## Table: volume per atom, minimum optical phonon frequency, maximum zone-centre phonon frequency without LO shift and minimum direct gap for crystals of four elements

The volume per atom, minimum optical phonon frequency, maximum zone-centre phonon frequency without LO shift and minimum direct gap of 17 crystals of four elements follow, all computed in SIESTA 5.4.2 with RPBE.

```
crystal       structure  volume per atom (Å³)  min. optical phonon at Γ (cm⁻¹)  max. phonon at Γ, no LO shift (cm⁻¹)  minimum direct gap (eV)
CdPbTeSe            R3m                  30.7                            41.71                                   118                      0.9
K2CuBiBr6         Fm-3m                  34.9                           −38.89                                   170                      1.5
RbPb2PBr2         P-6m2                  35.5                            29.09                                   197                      0.4
Mg2ZnCdSe4         P4mm                  22.3                           −72.02                                   221                      0.7
Zr4Co4Sb3As       P-43m                  18.8                            99.87                                   255                      1.3
ZnHgSeS             R3m                  25.9                            36.31                                   288                      0.4
Mg2Zn3Cd2Se7        R3m                  27.3                            24.45                                   308                      1.1
CsLaNF              R3m                  24.2                            41.76                                   398                      1.8
Mg2ZnCdO4          P4mm                  11.4                           103.30                                   543                      1.8
Cs2TaNbO6        P4/mmm                  14.5                          −410.48                                   615                      1.3
GaInCu2O4         P-3m1                  13.4                            33.60                                   657                      0.7
ScGaCu2O4         P-3m1                  12.7                            49.69                                   681                      1.3
Ba2NbAlO6         Fm-3m                  13.3                           132.76                                   714                      2.9
Ba2ScNbO6         Fm-3m                  14.6                           107.16                                   740                      2.6
Ba2YNbO6          Fm-3m                  15.8                           −46.07                                   753                      2.9
Ba2LaNbO6         Fm-3m                  17.2                          −127.49                                   757                      3.0
KNaTa2O6         P4/mmm                  13.0                           −89.00                                   829                      2.3
```

A larger minimum direct gap mostly goes with a higher maximum zone-centre phonon frequency without LO shift. Compare K2CuBiBr6 with GaInCu2O4: the minimum direct gap of K2CuBiBr6 is larger at 1.5 eV (against 0.7 eV), but its maximum zone-centre phonon frequency without LO shift of 170 cm⁻¹ is lower than the 657 cm⁻¹ of GaInCu2O4. The 4 crystals that contain barium have a mean minimum direct gap of 2.9 eV, the rest 1.2 eV. The minimum direct gap climbs through the series Ba2ScNbO6 2.6 eV, Ba2YNbO6 2.9 eV, Ba2LaNbO6 3.0 eV, one group step at a time. The table lists imaginary frequencies as negative numbers. Where one appears, the structure is not stable in this form. Some of these crystals exist only on paper. Whether each can be made lies outside what these calculations show.